Films that contain antimony: band gap and ionisation energy

For 8 films that contain antimony, the table gives the band gap and ionisation energy calculated with HSE06 in VASP 6.6.1. All calculations start from structures relaxed with PBEsol.

| crystal | crystal structure | film | band gap (eV) | ionisation energy (eV) |
|---|---|---|---|---|
| OsSbSe(100) | P2_1/c | 11.7 Å | 0.529 | 5.139 |
| GaInSbAs(11-20) | R3m | 10.8 Å | 1.228 | 5.061 |
| Al3GaSb4(11-20) | R3m | 8.7 Å | 1.254 | 5.191 |
| AlGaSbP(11-20) | P3m1 | 12.3 Å | 1.393 | 5.107 |
| AlGa2SbAs2(010) | Imm2 | 8.3 Å | 1.412 | 5.202 |
| AlIn2Sb2As(11-20) | P3m1 | 8.9 Å | 1.422 | 5.168 |
| In2SbAs(11-20) | P3m1 | 8.9 Å | 1.572 | 5.262 |
| AlGaSbAs(11-20) | P3m1 | 8.4 Å | 1.790 | 5.452 |

The table shows a tendency for a higher ionisation energy to go along with a larger band gap. Not every pair follows this. For OsSbSe(100), the ionisation energy is higher than for GaInSbAs(11-20) (5.139 eV against 5.061 eV), but the band gap is smaller (0.529 eV against 1.228 eV). Of all entries, AlGaSbAs(11-20) has the highest ionisation energy, at 5.452 eV, and GaInSbAs(11-20) the lowest, at 5.061 eV.